Change in volume per atom and distance to the site's neighbours across point defects in crystals that contain tungsten

For 9 point defects in crystals that contain tungsten we calculated the change in volume per atom and distance to the site's neighbours with PET-OMat-S in UPET, and the results are gathered in the table below.

```
crystal	crystal structure	defect	change in volume (%)	mean distance to neighbours (Å)
W2Si3C5	R3m	B-doped, cell of 40 atoms	-1.56	1.7504
TaW	Cmmm	6.25% Fe	-0.92	2.7722
CrWB8	C2/m	4.17% C	-0.64	1.7507
Pt2WMo	Pmm2	Cr-doped, cell of 32 atoms	-0.60	2.7705
HfWO5	Pmma	Mo-doped, cell of 28 atoms	-0.46	1.9186
AlWN2	P3m1	11.1% Co	0.41	1.9717
HfWN2	P-6m2	25% Nb	0.75	2.2244
TaWMo2	P2/m	25% Zr	1.01	2.8106
TiAl4W	Amm2	25% Hf	1.50	2.8697
```

Of all the crystals in the table, TiAl4W with 25% Hf has the largest change in volume per atom at 1.50 %, while B-doped W2Si3C5 has the smallest at −1.56 %. As a rule of thumb for this table, a larger change in volume per atom goes along with a larger distance to the site's neighbours, though not in every case. One exception to this is Mo-doped HfWO5, which has a larger change in volume per atom than TaW with 6.25% Fe (−0.46 % against −0.92 %), yet its distance to the site's neighbours of 1.9186 Å is smaller than the 2.7722 Å of TaW with 6.25% Fe.